Calculated ionisation energy, band gap and electron affinity for films that contain oxygen

We calculated ionisation energy, band gap and electron affinity for 6 films that contain oxygen with HSE06+D3(BJ), running the unnamed code. The values follow. The crystal structures were relaxed beforehand with PBE.

| crystal | crystal structure | film | ionisation energy (eV) | band gap (eV) | electron affinity (eV) |
|---|---|---|---|---|---|
| HfO2(001) | P2_1/c | 13.2 Å | 8.1 | 5.318 | 2.785 |
| NaNbO3(10-11) | R-3 | 17.9 Å | 7.6 | 5.353 | 2.263 |
| ScInCdO4(11-20) | R3m | 8.7 Å | 6.4 | 2.826 | 3.539 |
| GaCuO2(10-10) | P6_3/mmc | 5.2 Å | 5.8 | 1.981 | 3.860 |
| InCuO2(11-20) | R-3m | 8.4 Å | 5.2 | 1.337 | 3.864 |
| Rb2SnO2(100) | P2_12_12_1 | 8.8 Å | 3.0 | 2.341 | 0.648 |

Band gap ranges from 1.337 eV for InCuO2(11-20) to 5.353 eV for NaNbO3(10-11). Where the ionisation energy is higher, the band gap is mostly larger too. An exception is HfO2(001). Its ionisation energy, 8.1 eV, is higher than that of NaNbO3(10-11), 7.6 eV, but its band gap, 5.318 eV, is smaller than the 5.353 eV of NaNbO3(10-11).